## Density of states near the Fermi level and work function of films with (111) faces

Below are density of states near the Fermi level and work function of 19 films with (111) faces. All values were calculated with PBEsol using VASP 6.6.1.

```
crystal         crystal structure                     film  DOS within 0.2 eV of the Fermi level (states/eV per atom)  work function (eV)
In3Pt2Sn(111)                   –  15 Å, Sn at the surface                                                      0.456               4.355
ZnPt3(111)             Cu3Au type                    6.7 Å                                                      0.991               5.340
AuPt2(111)                      –  14 Å, Au at the surface                                                      1.231               5.463
Mn3Ge(111)             Cu3Au type                    8.3 Å                                                      1.288               4.658
Al2Pt(111)           antifluorite                    6.8 Å                                                      0.464               4.160
La3Mg(111)                      –  12 Å, La at the surface                                                      1.450               3.194
Al3Ag(111)             Cu3Au type                   11.6 Å                                                      0.426               4.046
Nb5Zn6Cd9(111)                  –  12 Å, Zn at the surface                                                      0.841               3.906
ScPd3(111)             Cu3Au type                    6.8 Å                                                      0.646               4.595
ZnAg3(111)             Cu3Au type                    6.9 Å                                                      0.326               4.597
Fe3Ni2Pt3(111)                  –   8 Å, Pt at the surface                                                      0.844               5.367
Fe(111)                         –  12 Å, Fe at the surface                                                      1.214               4.058
Mg2Zr9Cd(111)                   –   8 Å, Mg at the surface                                                      1.631               4.129
HgPt3(111)             Cu3Au type                    6.9 Å                                                      1.078               5.271
Ta2V7(111)                      –   8 Å, Ta at the surface                                                      1.494               3.437
Sc9Al2In(111)                   –   8 Å, Al at the surface                                                      1.541               3.746
AuSn2(111)               fluorite                   11.6 Å                                                      0.418               4.098
NbCo3(111)             Cu3Au type                    4.1 Å                                                      1.943               4.748
La(111)                       fcc                   11.8 Å                                                      1.721               3.319
```

Of all entries, NbCo3(111) reaches the highest density of states near the Fermi level (1.943 states/eV per atom), while ZnAg3(111) has the lowest (0.326 states/eV per atom). Work function and density of states near the Fermi level look unrelated across these entries. A pair close in work function is Al2Pt(111) and Mg2Zr9Cd(111) (4.160 eV, 4.129 eV). Their densities of states near the Fermi level are 0.464 states/eV per atom and 1.631 states/eV per atom.